# A table of density of states near the Fermi level and layer spacing for sheets that contain sulfur

Below you will find 16 sheets that contain sulfur. Their density of states near the Fermi level and layer spacing were calculated with PBE+D3(BJ), and GPAW 26.7.0 was the program used.

```
crystal                       form  DOS within 0.2 eV of the Fermi level (states/eV per atom)  layer spacing (Å)
PtTeS                     4 layers                                                       0.29             4.7773
TiS2                      4 layers                                                       0.16             5.5718
NbSO         turned 180°, O over S                                                       1.19             5.9120
Nb2NiS5                   2 layers                                                       0.22             5.9812
WS2                       2 layers                                                       0.26             6.0689
Sn2TeSeS2                 2 layers                                                       0.13             6.0724
V2AsPS6                   2 layers                                                       0.53             6.0970
TaSeS                     4 layers                                                       0.76             6.1413
NbWSe3S                   2 layers                                                       0.63             6.1956
SnTeS                     4 layers                                                       0.33             6.1982
HfTeS           parallel, S over S                                                       0.22             6.2629
TaTeS        turned 180°, S over S                                                       0.73             6.3345
Hf3Te3Se2S                2 layers                                                       0.22             6.3709
Pt2TeS      turned 180°, S over Pt                                                       0.54             6.5913
Cr2SeS2         parallel, S over S                                                       0.68             9.9427
ZnAl2S4        parallel, S over Al                                                       0.11            11.6859
```

The largest layer spacing belongs to ZnAl2S4, at 11.6859 Å. At the other end sits PtTeS, whose layer spacing of 4.7773 Å is the smallest in the table. Comparing layer spacing and density of states near the Fermi level in this table, no clear relation between the two appears. Compare Sn2TeSeS2 and TaSeS: their layer spacing is nearly the same (6.0724 Å and 6.1413 Å), but their density of states near the Fermi level differs clearly (0.13 states/eV per atom and 0.76 states/eV per atom).